**Mean nearest-neighbour distance and formation energy for a set of crystals that contain tantalum**

Calculations with PBEsol, carried out in the unnamed code, provide the mean nearest-neighbour distance and formation energy of the 14 crystals that contain tantalum listed in the table below.

```
crystal	mean nearest-neighbour distance (Å)	formation energy (eV/atom)
Ta2HgMo (Heusler)	2.83	0.27
TiTa8NbMo2 (P-1)	2.75	-0.05
TaWC2 (R-3m)	2.19	-0.26
TaV2WC4 (C2/m)	2.09	-0.39
Ta2V3MoC6 (P3m1)	2.12	-0.45
TiTa3Si8 (C222)	2.53	-0.59
Ta3C2 (P-3m1)	2.17	-0.61
TiTaAlC (P6_3mc)	2.30	-0.72
Ta5Nb3C2N2 (Pm)	2.16	-0.80
Ta2N (P-31m)	2.14	-1.05
Ba2TaSnO6 (P4/mmm)	2.20	-2.65
LaTa2AgO7 (I-4m2)	2.03	-2.67
Ta2O5 (Cm)	1.94	-2.85
SrTa2O6 (P-31m)	2.05	-3.06
```

On the whole, the mean nearest-neighbour distance is larger where the formation energy is higher. Compared with Ba2TaSnO6, TaV2WC4 has the higher formation energy (-0.39 eV/atom against -2.65 eV/atom) and nevertheless the smaller mean nearest-neighbour distance (2.09 Å against 2.20 Å), contrary to the tendency. The mean nearest-neighbour distance ranges from 1.94 Å for Ta2O5 to 2.83 Å for Ta2HgMo.